Table of effective electron mass and band gap for sheets that contain oxygen

The table lists the effective electron mass and band gap of 13 sheets that contain oxygen, calculated with PBE+D3(BJ) in VASP.

| crystal | form | electron mass (mₑ) | band gap (eV) |
|---|---|---|---|
| CuH2SO5 | single layer | 5.3 | 0.60 |
| Tl2O | single layer | 0.1 | 0.95 |
| Ti2CO2 | 2 layers | 0.5 | 1.03 |
| ZnSn7O8 | 2 layers | 0.6 | 1.27 |
| PtO2 | 2 layers | 1.1 | 1.52 |
| CdH2O2 | 3 layers | 0.3 | 1.86 |
| LiIO4 | 3 layers | 0.8 | 1.97 |
| MgCdH4O4 | single layer | 0.5 | 2.55 |
| ZnSn5O6 | single layer | 1.3 | 2.61 |
| Mg4H2O5 | 2 layers | 0.9 | 2.64 |
| LaIO | 2 layers | 0.6 | 3.28 |
| SrH4O3 | 2 layers | 0.5 | 4.09 |
| Si3As2O9 | 2 layers | 4.8 | 5.07 |

No clear trend connects effective electron mass with band gap in this table. At 5.3 mₑ, the effective electron mass of CuH2SO5 is the largest in the table. At 0.1 mₑ, that of Tl2O is the smallest.